Density of states near the Fermi level, distance to the site's neighbours and change in volume per atom of point defects in crystals that contain phosphorus

Calculated with PBEsol in the unnamed code, the density of states near the Fermi level, distance to the site's neighbours and change in volume per atom of 8 point defects in crystals that contain phosphorus are summarized in the following table.

```
crystal   crystal structure                                                               defect  DOS within 0.4 eV of the Fermi level (states/eV per atom)  mean distance to neighbours (Å)  change in volume (%)
Cu2PS4                I-42m                                           As-doped, cell of 56 atoms                                                        0.7                            2.211                  0.40
Al4SbP3                 R3m                                           Ge-doped, cell of 32 atoms                                                        0.1                            2.436                  0.13
InP               rock salt                                                             6.25% Fe                                                        0.5                            2.266                 -1.45
Ta2WMoP4               Amm2                                            O-doped, cell of 24 atoms                                                        0.4                            2.442                 -1.65
MnNiP                 P-62m                                           As-doped, cell of 27 atoms                                                        0.6                            2.431                  1.33
NiMoP                 P-62m                                                             16.7% As                                                        0.7                            2.286                  1.65
FeP                    Pnma  Te-doped, +4.5% biaxial strain in the (001) plane, cell of 32 atoms                                                        0.6                            2.460                  1.29
SrRuP2O8               C2/m                                                              12.5% N                                                        0.2                            1.667                  1.18
```

At 2.460 Å, the distance to the site's neighbours of Te-doped FeP is the largest in the table. That of SrRuP2O8 with 12.5% N, 1.667 Å, is the smallest. No clear relation between distance to the site's neighbours and density of states near the Fermi level is apparent in this table. Although their distances to the site's neighbours are almost equal, 2.436 Å for Ge-doped Al4SbP3 and 2.431 Å for As-doped MnNiP, the densities of states near the Fermi level differ markedly: 0.1 states/eV per atom against 0.6 states/eV per atom.